Calculated maximum atomic spin moment and density of states near the Fermi level of point defects in crystals that contain magnesium

This table collects calculated maximum atomic spin moment and density of states near the Fermi level for 7 point defects in crystals that contain magnesium, obtained with r2SCAN in the unnamed plane-wave code. The crystal structures were relaxed beforehand with a different method, PBEsol.

```
crystal	crystal structure	defect	max. spin moment of an atom (μB)	DOS within 0.4 eV of the Fermi level (states/eV per atom)
MgTiCo6C2	P4/mmm	C vacancy, cell of 39 atoms	1.34	0.55
Mg2Co3Ni3C2	P-4m2	Co-on-Mg antisite (next to 4 Co and 8 Ni), cell of 40 atoms	2.21	0.54
MgHfFe2Re2	Pm	Fe vacancy (site 1 of 3), cell of 35 atoms	2.30	0.74
MgMnMo2N4	P-3m1	Cd-doped, cell of 32 atoms	2.67	0.28
Mg6ZnCrO8	P4/mmm	Li interstitial, cell of 33 atoms	3.01	0.08
LiMg6MnO8	P4/mmm	H-doped, cell of 32 atoms	3.73	0.07
Mg3MnZn2O6	P3m1	Mg-on-Zn antisite (site 2 of 2), cell of 36 atoms	3.95	0.02
```

The density of states near the Fermi level ranges from 0.02 states/eV per atom for the Mg-on-Zn antisite in Mg3MnZn2O6 to 0.74 states/eV per atom for the Fe vacancy in MgHfFe2Re2. Crystals with a larger maximum atomic spin moment mostly have a lower density of states near the Fermi level, though not without exception. Compare the Fe vacancy in MgHfFe2Re2 and the C vacancy in MgTiCo6C2: the maximum atomic spin moment is 2.30 μB for the Fe vacancy in MgHfFe2Re2 and 1.34 μB for the C vacancy in MgTiCo6C2, yet the density of states near the Fermi level of the Fe vacancy in MgHfFe2Re2, 0.74 states/eV per atom, is higher than that of the C vacancy in MgTiCo6C2, 0.55 states/eV per atom.